The following table holds the Poisson's ratio, Debye temperature and lattice parameter a of 13 crystals of space group Pm-3m that contain chlorine. Each value was obtained from a PET-OMAD-S calculation in UPET 0.3.1.

```json
[
  {"crystal": "RbAg3Cl4", "Poisson's ratio": 0.3697, "elastic Debye temperature (K)": 169.0, "a (Å)": 5.727},
  {"crystal": "Na4I3Cl", "Poisson's ratio": 0.2670, "elastic Debye temperature (K)": 178.1, "a (Å)": 6.256},
  {"crystal": "K4HCl3", "Poisson's ratio": 0.2502, "elastic Debye temperature (K)": 251.6, "a (Å)": 6.162},
  {"crystal": "K4BrCl3", "Poisson's ratio": 0.2728, "elastic Debye temperature (K)": 212.8, "a (Å)": 6.329},
  {"crystal": "KNa3Cl4", "Poisson's ratio": 0.2603, "elastic Debye temperature (K)": 284.0, "a (Å)": 5.818},
  {"crystal": "KAg3Cl4", "Poisson's ratio": 0.3857, "elastic Debye temperature (K)": 178.7, "a (Å)": 5.621},
  {"crystal": "Rb4Br3Cl", "Poisson's ratio": 0.2855, "elastic Debye temperature (K)": 146.5, "a (Å)": 6.778},
  {"crystal": "Rb4BrCl3", "Poisson's ratio": 0.2778, "elastic Debye temperature (K)": 163.2, "a (Å)": 6.628},
  {"crystal": "Na4BrCl3", "Poisson's ratio": 0.2504, "elastic Debye temperature (K)": 280.0, "a (Å)": 5.700},
  {"crystal": "Na4ICl3", "Poisson's ratio": 0.2560, "elastic Debye temperature (K)": 245.3, "a (Å)": 5.871},
  {"crystal": "Li4H3Cl", "Poisson's ratio": 0.1622, "elastic Debye temperature (K)": 710.2, "a (Å)": 4.490},
  {"crystal": "Li4BrCl3", "Poisson's ratio": 0.2388, "elastic Debye temperature (K)": 369.3, "a (Å)": 5.165},
  {"crystal": "Li4HCl3", "Poisson's ratio": 0.2213, "elastic Debye temperature (K)": 478.5, "a (Å)": 4.935}
]
```

Where the Debye temperature is higher, the Poisson's ratio is usually lower. KAg3Cl4 and Rb4BrCl3 form an exception. The Debye temperature of KAg3Cl4 (178.7 K) is higher than that of Rb4BrCl3 (163.2 K). Even so, the Poisson's ratio of KAg3Cl4 (0.3857) is higher than that of Rb4BrCl3 (0.2778).

The series Li4BrCl3 0.2388, Na4BrCl3 0.2504, K4BrCl3 0.2728, Rb4BrCl3 0.2778 replaces one element by its heavier homologues. Each replacement raises the Poisson's ratio. Averaged over the 3 crystals that contain lithium, the Poisson's ratio is 0.2074. For the remaining crystals the mean is 0.2875.